I calculated the band gap, effective electron mass and formation energy of 7 crystals that contain magnesium with PBE, using VASP 6.6.1, and the table lists the results.

| crystal | structure | band gap (eV) | electron mass (mₑ) | formation energy (eV/atom) |
|---|---|---|---|---|
| SrMg2CdH8 | P-3m1 | 1.79 | 0.38 | 0.06 |
| Mg3B2Se6 | Pnnm | 1.31 | 0.63 | -0.67 |
| MgMn2Se3 | Cmcm | 0.55 | 0.80 | -0.71 |
| MgZn3Ge4O12 | C2 | 2.36 | 0.31 | -1.70 |
| Mg4CdO5 | I4/m | 2.28 | 0.29 | -2.32 |
| BaMgZrHfO6 | Pmmm | 1.87 | 0.39 | -2.95 |
| Mg2Ti3O8 | P6_3mc | 2.70 | 2.27 | -2.97 |

On the whole, the band gap is smaller where the formation energy is higher. Compare SrMg2CdH8 and MgMn2Se3. Although the formation energy of SrMg2CdH8 (0.06 eV/atom) is higher than that of MgMn2Se3 (-0.71 eV/atom), the band gap of SrMg2CdH8 (1.79 eV) is larger than that of MgMn2Se3 (0.55 eV).

Among the crystals that contain oxygen, 4 in all, the formation energy averages -2.48 eV/atom. The remaining crystals average -0.44 eV/atom. No crystal here exceeds the formation energy of SrMg2CdH8, which is 0.06 eV/atom, and none falls below that of Mg2Ti3O8, which is -2.97 eV/atom.